The density and formation energy shown here for 12 crystals of space group I4/mmm were obtained by calculation, with PBEsol as the method and VASP as the program.

| crystal | density (g/cm³) | formation energy (eV/atom) |
|---|---|---|
| Cu3IBr2 | 6.743 | -0.150 |
| ScZn4 | 6.545 | -0.211 |
| FeCo2Ni | 9.120 | 0.006 |
| CoCu8 | 9.319 | 0.078 |
| Mg4CI4 | 4.785 | -0.411 |
| KNi2Se2 | 5.419 | -0.539 |
| Mn3GaCo4 | 8.776 | -0.103 |
| SrMnPbBi | 8.129 | -0.134 |
| CaCu2P2 | 5.009 | -0.619 |
| MgGa2O4 | 5.114 | -1.449 |
| Y2CuO4 | 5.998 | -2.805 |
| Ge5Se4O | 5.756 | -0.249 |

No crystal in the table exceeds CoCu8 in density, which reaches 9.319 g/cm³ there, and none falls below Mg4CI4, at 4.785 g/cm³. There is a tendency here: where the density is higher, the formation energy is mostly higher as well. Y2CuO4 does not fit this tendency: its density is higher than that of Mg4CI4 (5.998 g/cm³ against 4.785 g/cm³), yet its formation energy is lower (-2.805 eV/atom against -0.411 eV/atom).